## Table of band gaps for crystals of four elements

The following table holds calculated values. It gives the band gaps for 12 crystals of four elements. The calculations used HSE06@PBE in GPAW 26.7.0. Before these calculations, the structures were relaxed with another method. That method was PBEsol. The mean atomic mass is not a result of the calculations. It follows from the formula of each crystal.

```json
[
  {"crystal": "Bi3SbTe5Se", "structure": "Cm", "band gap (eV)": 0.433, "mean atomic mass (u)": 146.6},
  {"crystal": "AlGa2In2As5", "structure": "Cm", "band gap (eV)": 0.988, "mean atomic mass (u)": 77.1},
  {"crystal": "TaGaPb2N4", "structure": "P4mm", "band gap (eV)": 1.121, "mean atomic mass (u)": 90.1},
  {"crystal": "Ba2TaBiSe6", "structure": "Fm-3m", "band gap (eV)": 1.366, "mean atomic mass (u)": 113.8},
  {"crystal": "Al8SbAs3P4", "structure": "R3m", "band gap (eV)": 1.472, "mean atomic mass (u)": 42.9},
  {"crystal": "Zr2CdHgS6", "structure": "R32", "band gap (eV)": 2.026, "mean atomic mass (u)": 68.8},
  {"crystal": "GaCd2AgS4", "structure": "Pmn2_1", "band gap (eV)": 2.178, "mean atomic mass (u)": 66.3},
  {"crystal": "AlPb2SbO6", "structure": "P4/mmm", "band gap (eV)": 2.227, "mean atomic mass (u)": 65.9},
  {"crystal": "KLiTa2O6", "structure": "R32", "band gap (eV)": 4.362, "mean atomic mass (u)": 50.4},
  {"crystal": "CsRbZn2Br6", "structure": "P-6m2", "band gap (eV)": 4.441, "mean atomic mass (u)": 82.9},
  {"crystal": "YTaSi2O8", "structure": "I-4m2", "band gap (eV)": 5.488, "mean atomic mass (u)": 37.8},
  {"crystal": "Y2AlGaO6", "structure": "R-3", "band gap (eV)": 6.866, "mean atomic mass (u)": 37.1}
]
```

As a rule, a higher mean atomic mass goes with a smaller band gap in this table. CsRbZn2Br6 and Al8SbAs3P4 go against this tendency. The mean atomic mass of CsRbZn2Br6 is higher, at 82.9 u against 42.9 u. Yet its band gap is larger, at 4.441 eV against 1.472 eV. No crystal in the table has a band gap above that of Y2AlGaO6, which is 6.866 eV. None has a band gap below that of Bi3SbTe5Se, which is 0.433 eV.